## Computed change in volume per atom and distance to the site's neighbours for a set of point defects in crystals that contain lithium

Calculations with MACE-MPA-0+D3(BJ) in MACE give the change in volume per atom and distance to the site's neighbours of the 9 point defects in crystals that contain lithium listed below.

\begin{tabular}{lrrrr}
\hline
crystal & crystal structure & defect & change in volume (\%) & mean distance to neighbours (Å) \\
\hline
Li2TiGeO5 & P4/nmm & Bi-doped, cell of 36 atoms & 4.1 & 2.2171 \\
LiAlO2 & P4\_12\_12 & 12.5\% Zn & 1.8 & 2.0347 \\
LiVO3 & R-3 & 12.5\% Pb & 7.2 & 2.3853 \\
LiNbO2 & P6\_3/mmc & Zr-doped, cell of 32 atoms & 0.7 & 2.1996 \\
LiGe2N3 & Cmc2\_1 & C-doped, cell of 36 atoms & 0.9 & 1.8585 \\
Li5NCl2 & R-3m & C-doped, cell of 32 atoms & 1.3 & 2.1256 \\
LiGaS2 & R3m & Hg-doped, cell of 28 atoms & 1.8 & 2.5564 \\
LiMgP & P-62m & 16.7\% Te & 6.1 & 2.8537 \\
Li2AlGaO4 & C222\_1 & Si-doped, cell of 32 atoms & -1.4 & 1.6616 \\
\hline
\end{tabular}

The largest distance to the site's neighbours belongs to LiMgP with 16.7% Te (2.8537 Å), the smallest distance to the site's neighbours to Si-doped Li2AlGaO4 (1.6616 Å). As a rule, though not without exceptions, a larger change in volume per atom goes with a larger distance to the site's neighbours in this table. LiAlO2 with 12.5% Zn and Zr-doped LiNbO2 go against the tendency. With 1.8 % against 0.7 %, the change in volume per atom of LiAlO2 with 12.5% Zn is larger, while its distance to the site's neighbours, 2.0347 Å, is smaller than that of Zr-doped LiNbO2, 2.1996 Å.